The table lists the work function and density of states near the Fermi level of 17 films with (110) faces, all calculated with revPBE in SIESTA 5.4.2. The crystal structures had been relaxed with PBEsol before these calculations.

| crystal | crystal structure | film | work function (eV) | DOS within 0.2 eV of the Fermi level (states/eV per atom) |
|---|---|---|---|---|
| ScN(110) | rock salt | 7.9 Å | 2.55 | 0.116 |
| InB2N3(110) | – | 8 Å, In at the surface | 3.38 | 0.255 |
| TiTaC2(110) | P4/mmm | 4.4 Å | 3.27 | 0.352 |
| Sc2TiN3(110) | – | 10 Å, Ti at the surface | 3.08 | 0.392 |
| YZnPt(110) | I4mm | 9.9 Å | 2.83 | 0.441 |
| Sc2TaN3(110) | – | 10 Å, Ta at the surface | 3.52 | 0.473 |
| FeCoO2(110) | P4/mmm | 8.5 Å | 3.80 | 0.499 |
| GaInPt(110) | half-Heusler | 4.4 Å | 3.80 | 0.557 |
| ScBi(110) | rock salt | 6.3 Å | 3.64 | 0.636 |
| MnNi(110) | CsCl type | 6.1 Å | 4.24 | 0.734 |
| TiGa(110) | P4/mmm | 9.8 Å | 3.63 | 0.811 |
| CoCu2(110) | I4/mmm | 6.9 Å | 4.25 | 0.816 |
| Mn2ZnAl(110) | P4/mmm | 3.8 Å | 3.98 | 0.916 |
| W6Mo(110) | C2/m | 4.3 Å | 4.14 | 0.965 |
| CoCuPt2(110) | Pmmm | 4.3 Å | 5.03 | 1.062 |
| FeCo4(110) | I4/mmm | 6.9 Å | 4.16 | 1.075 |
| Ni(110) | fcc | 14.7 Å | 3.94 | 1.697 |

Among these crystals, Ni(110) has the highest density of states near the Fermi level, at 1.697 states/eV per atom, while ScN(110) has the lowest, at 0.116 states/eV per atom. Crystals with a higher density of states near the Fermi level mostly have a larger work function as well. An exception is Ni(110) against CoCu2(110): Ni(110) has the higher density of states near the Fermi level of the two (1.697 states/eV per atom against 0.816 states/eV per atom), yet its work function of 3.94 eV is smaller than that of CoCu2(110) (4.25 eV). Likewise, YZnPt(110) has a higher density of states near the Fermi level than InB2N3(110) (0.441 states/eV per atom and 0.255 states/eV per atom, respectively), but the work function of YZnPt(110) is smaller, at 2.83 eV against 3.38 eV. The 4 crystals that contain nitrogen have a mean density of states near the Fermi level of 0.309 states/eV per atom, the others one of 0.812 states/eV per atom.